The table below lists the Fermi velocity, density of states near the Fermi level and formation energy of 10 crystals that contain cobalt, all calculated with PBEsol in VASP.

| crystal | structure | mean Fermi velocity (×10⁵ m/s) | DOS within 0.2 eV of the Fermi level (states/eV per atom) | formation energy (eV/atom) |
|---|---|---|---|---|
| CoRu | P4/nmm | 3.73 | 1.323 | 0.154 |
| CoNiRu | Imm2 | 2.50 | 1.248 | 0.103 |
| FeCo2Pd | Pmm2 | 2.60 | 0.940 | 0.082 |
| Co2RhIr | R-3m | 3.53 | 1.440 | 0.074 |
| Co3Pt | Cu3Au type | 3.29 | 1.215 | -0.043 |
| ZnCoTe2 | R-3m | 4.34 | 0.658 | -0.059 |
| TiCoRuMo | Pmmm | 3.70 | 1.234 | -0.123 |
| Ti2CoMo | P4/mmm | 2.77 | 0.983 | -0.262 |
| BeFeCoSi | F-43m | 3.66 | 0.572 | -0.603 |
| MgCoO2 | P4/mmm | 2.63 | 0.709 | -1.562 |

- Between BeFeCoSi, at 0.572 states/eV per atom, and Co2RhIr, at 1.440 states/eV per atom, lie the densities of states near the Fermi level of all the other crystals.
- Crystals with a higher formation energy mostly have a higher density of states near the Fermi level as well.
- With a formation energy of 0.082 eV/atom, FeCo2Pd outranks TiCoRuMo at -0.123 eV/atom. Its density of states near the Fermi level, however, comes out lower: 0.940 states/eV per atom for FeCo2Pd against 1.234 states/eV per atom for TiCoRuMo.